**Computed mean nearest-neighbour distances for crystals that contain cobalt**

The following table gives calculated mean nearest-neighbour distances for 17 crystals that contain cobalt. The calculations used MEAM and were carried out in LAMMPS 22 Jul 2025. The mean atomic mass in the table is not a calculated result. It follows directly from the formula.

| crystal | structure | mean atomic mass (u) | mean nearest-neighbour distance (Å) |
|---|---|---|---|
| Al2CoNi | P2_1 | 42.9 | 2.3888 |
| MnFe2Co | C2/m | 56.4 | 2.4395 |
| MnFe5Co | Cm | 56.2 | 2.4525 |
| Al3CoNi2 | Cmmm | 42.9 | 2.4574 |
| TiCo2 | P6_3/mmc | 55.2 | 2.4595 |
| Fe4Co3Ni | P4/mmm | 57.4 | 2.4675 |
| Fe3Co | Fm-3m | 56.6 | 2.4720 |
| MnCoNi6 | Pmm2 | 58.3 | 2.4828 |
| FeCo7Ni8 | Fmmm | 58.6 | 2.4893 |
| CoNi | R-3m | 58.8 | 2.4915 |
| FeCo3 | P-6m2 | 58.2 | 2.4944 |
| MnFeCo2Ni4 | Pmm2 | 57.9 | 2.4987 |
| MnCo3 | C2/m | 57.9 | 2.4993 |
| MnFe3CoNi3 | P-4m2 | 57.2 | 2.5095 |
| Mn2FeCo3Ni6 | Pmm2 | 57.9 | 2.5099 |
| CoCu | Amm2 | 61.2 | 2.5116 |
| CoCu4 | C2/m | 62.6 | 2.5377 |

Sorting by mean nearest-neighbour distance and by mean atomic mass gives broadly similar orders, since crystals with a larger mean nearest-neighbour distance tend to have a higher mean atomic mass. MnFe3CoNi3 and MnCoNi6 go against this tendency. The mean nearest-neighbour distance of MnFe3CoNi3 (2.5095 Å) is larger than that of MnCoNi6 (2.4828 Å), yet its mean atomic mass (57.2 u) is lower than the mean atomic mass of MnCoNi6 (58.3 u).

Mn2FeCo3Ni6 and CoNi form a further exception. Mn2FeCo3Ni6 has 2.5099 Å for its mean nearest-neighbour distance and CoNi has 2.4915 Å, so the mean nearest-neighbour distance of Mn2FeCo3Ni6 is larger. Even so, Mn2FeCo3Ni6 has a mean atomic mass of 57.9 u, which is lower than the 58.8 u of CoNi. The mean nearest-neighbour distance spans a range from 2.3888 Å for Al2CoNi up to 2.5377 Å for CoCu4.